### Results for crystals that contain antimony: volume per atom and formation energy

Using MACE 0.3.16 at the MACE-MPA-0 level, we calculated the volume per atom and formation energy of 11 crystals that contain antimony. The values are listed below. Unlike the other columns, the mean atomic mass was not calculated. It is fixed by the formula of each crystal.

| crystal | volume per atom (Å³) | mean atomic mass (u) | formation energy (eV/atom) |
|---|---|---|---|
| AuSbTe2 (R3m) | 29.01 | 143 | −0.107 |
| WSb2 (Fdd2) | 23.49 | 142 | 0.322 |
| LaSmSb2Te2 (P4mm) | 30.64 | 131 | −1.236 |
| MnPtSb (P4_2/mmc) | 20.60 | 124 | −0.265 |
| GaIn2Sb3 (C222) | 33.88 | 111 | −0.129 |
| FeSb2 (Pnnm) | 20.18 | 100 | −0.040 |
| Ga3SbAs2 (Imm2) | 25.60 | 80 | −0.268 |
| Al6Sb5As (P-62m) | 22.67 | 70 | −0.008 |
| BaSbO3 (C2/m) | 15.96 | 61 | −2.169 |
| Cu3SbS4 (P-43m) | 19.94 | 55 | −0.231 |
| Li2TaSbO6 (R-3) | 10.90 | 41 | −2.331 |

If the crystals are compared in pairs, the one with the larger volume per atom usually also has the higher mean atomic mass. Compare GaIn2Sb3 with WSb2: GaIn2Sb3 has the larger volume per atom (33.88 Å³ against 23.49 Å³) but the lower mean atomic mass (111 u against 142 u). With a volume per atom of 20.18 Å³, FeSb2 is very close to Cu3SbS4 (19.94 Å³), but the mean atomic mass differs markedly between the two (100 u against 55 u). The volume per atom ranges from 10.90 Å³ for Li2TaSbO6 to 33.88 Å³ for GaIn2Sb3.